Using GPAW and the RPBE+D3 method, we computed the density, minimum direct gap and formation energy for 9 crystals that contain gallium, and the table gathers them in one place.

```
crystal     structure  density (g/cm³)  minimum direct gap (eV)  formation energy (eV/atom)
AlGaPN         Pmc2_1            3.780                     0.39                     -0.5429
GaP              R-3m            3.965                     1.23                     -0.3303
GaP          wurtzite            3.967                     1.40                     -0.4311
GaP       zinc blende            3.970                     1.68                     -0.4397
Ga3As2P          Imm2            4.750                     0.76                     -0.3865
GaSe         P6_3/mmc            4.843                     0.80                     -0.6245
GaSe           P6_3mc            4.848                     0.78                     -0.6245
GaSe              R3m            4.854                     0.77                     -0.6245
GaTlTeSe          R3m            6.425                     0.22                     -0.2877
```

There is no evident pattern connecting the formation energy with the density among these crystals. If we separate the 4 crystals that contain selenium from the rest, the mean formation energy comes to -0.5403 eV/atom for that group and -0.4261 eV/atom for the others.